We ran PBEsol calculations in VASP for 8 crystals that contain hafnium, and the table shows the resulting effective electron mass, effective hole mass and band gap.

| crystal | structure | electron mass (mₑ) | hole mass (mₑ) | band gap (eV) |
|---|---|---|---|---|
| La4ZrHf2O12 | R-3 | 2.215 | 1.099 | 4.07 |
| Zr2HfTiO8 | R-3m | 2.100 | 0.732 | 1.96 |
| Hf2TiO6 | P-3m1 | 1.817 | 0.695 | 1.87 |
| Zr2HfSnO8 | I-4 | 0.904 | 1.496 | 3.66 |
| CaHf2PbO6 | Amm2 | 0.750 | 0.607 | 3.19 |
| CaHfAl2O6 | P4/mmm | 0.553 | 0.802 | 2.16 |
| ZrHfPb3O7 | I4mm | 0.442 | 0.615 | 1.84 |
| Hf2SN2 | P6_3/mmc | 0.439 | 0.423 | 0.80 |

As a rule of thumb for this set, the larger the effective hole mass, the larger the band gap, with some exceptions. The trend does not hold for Zr2HfTiO8 and CaHf2PbO6. Zr2HfTiO8 has a larger effective hole mass than CaHf2PbO6 (0.732 mₑ and 0.607 mₑ). Its band gap of 1.96 eV is still smaller than the 3.19 eV of CaHf2PbO6. Although CaHf2PbO6 and ZrHfPb3O7 match closely in effective hole mass, at 0.607 mₑ and 0.615 mₑ, they differ clearly in band gap, at 3.19 eV and 1.84 eV.

Band gaps calculated with PBEsol are usually smaller than measured ones.